Here we have 7 tungsten-doped crystals. For each one, the distance to the site's neighbours and gap between filled and empty levels were calculated with PBE+D3(BJ) in VASP.

```
crystal	crystal structure	defect	mean distance to neighbours (Å)	gap between filled and empty levels (eV)
MoTeS	P6_3mc	W-doped, cell of 24 atoms	2.5672	0.39
Mo2TeSe3	P3m1	W-doped, cell of 24 atoms	2.5409	0.59
MoTeSe	P-6m2	W-doped, cell of 24 atoms	2.7056	0.60
MoSeS	P-3m1	W-doped, cell of 36 atoms	2.4124	0.68
Mo2Se3S	P3m1	W-doped, cell of 24 atoms	2.5254	0.68
Mo2SeS3	C2/m	W-doped, cell of 24 atoms	2.4418	0.72
MoS2	P6_3/mmc	W-doped, +1.5% biaxial strain in the (0001) plane, cell of 24 atoms	2.4098	0.75
```

Put the gap between filled and empty levels next to the distance to the site's neighbours. Where the gap between filled and empty levels is larger, the distance to the site's neighbours is mostly smaller. W-doped MoTeSe and W-doped MoTeS break the pattern. The gap between filled and empty levels of W-doped MoTeSe is larger: 0.60 eV against 0.39 eV. But its distance to the site's neighbours is larger: 2.7056 Å against 2.5672 Å. In the table, W-doped MoS2 has the largest gap between filled and empty levels. That value is 0.75 eV. At the other end sits W-doped MoTeS, with 0.39 eV.